This table gives calculated values of the formation energy and shear modulus for 18 crystals of space group C2. The calculations were carried out with PBEsol in VASP.

```
crystal	formation energy (eV/atom)	shear modulus (GPa)
Zr2HfO6	-3.2191	9.8
Rb2NaTi2AgO6	-2.2668	14.9
Ta3NbN4	-1.3352	265.2
CsRb3O4	-1.0966	9.2
Ta3NbP4	-1.0421	125.4
Li2Ga2TeS3	-0.9061	19.1
Nb6As5P	-0.8054	100.6
Ta4As3P	-0.6923	110.7
HfSnSe2S2	-0.6510	7.0
Ga2Cu2TeS3	-0.4857	33.6
In2Cu2SeS3	-0.4844	25.3
Ga4Ag2As2SeS3	-0.3983	26.2
Ga4Ag2As2Se3S	-0.3712	24.4
Cu2B2SeS3	-0.3442	62.6
Cd4P6ICl	-0.3202	25.7
Cd2Sn2AsP3	-0.0834	28.5
Cd2AsP3	-0.0772	25.9
Cd2Si2Sb3As	0.0552	25.4
```

The highest shear modulus in the table belongs to Ta3NbN4 (265.2 GPa), while HfSnSe2S2 has the lowest (7.0 GPa). The shear modulus does not follow the formation energy in any evident way here. Averaged over the 3 crystals that contain tantalum, the shear modulus is 167.1 GPa. For the remaining crystals the mean is 29.2 GPa.